# Zirconium-doped crystals: calculated substitution energy and density of states near the Fermi level

The table lists the substitution energy and density of states near the Fermi level of 10 zirconium-doped crystals, calculated with PBE in SIESTA.

\begin{tabular}{lrrrr}
\hline
crystal & crystal structure & defect & substitution energy (eV) & DOS within 0.4 eV of the Fermi level (states/eV per atom) \\
\hline
ScIr2 & cubic Laves & Zr-doped, cell of 24 atoms & 0.088 & 0.792 \\
TiSi & Cmmm & Zr-doped, cell of 32 atoms & 0.128 & 0.616 \\
HfMoC & P3m1 & Zr-doped, cell of 27 atoms & 0.176 & 0.609 \\
TiW7 & P2/m & Zr-doped, cell of 32 atoms & 0.773 & 0.499 \\
Hf5Si3N & P6\_3/mcm & Zr-doped, cell of 36 atoms & -0.087 & 0.380 \\
HfTiSi4 & F222 & Zr-doped, cell of 36 atoms & -0.113 & 0.351 \\
ScTiN2 & Pmmn & Zr-doped, cell of 32 atoms & 0.033 & 0.291 \\
WSi2 & I4/mmm & Zr-doped, cell of 27 atoms & 0.059 & 0.204 \\
TaNb3Al12 & Pmmm & Zr-doped, cell of 32 atoms & -0.069 & 0.201 \\
YSc5N6 & P-3m1 & Zr-doped, cell of 36 atoms & -0.367 & 0.069 \\
\hline
\end{tabular}

The highest density of states near the Fermi level in the table belongs to Zr-doped ScIr2, at 0.792 states/eV per atom, and the lowest to Zr-doped YSc5N6, at 0.069 states/eV per atom. A higher substitution energy mostly goes with a higher density of states near the Fermi level in this table. An exception appears when Zr-doped TiW7 is compared with Zr-doped ScIr2. With a substitution energy of 0.773 eV against 0.088 eV, Zr-doped TiW7 has the higher substitution energy, while its density of states near the Fermi level (0.499 states/eV per atom) is lower than that of Zr-doped ScIr2 (0.792 states/eV per atom). The mean density of states near the Fermi level is 0.247 states/eV per atom for the 3 crystals that contain nitrogen and 0.467 states/eV per atom for the others.

Only neutral defects are included. Atoms added or removed are exchanged with the pure elements.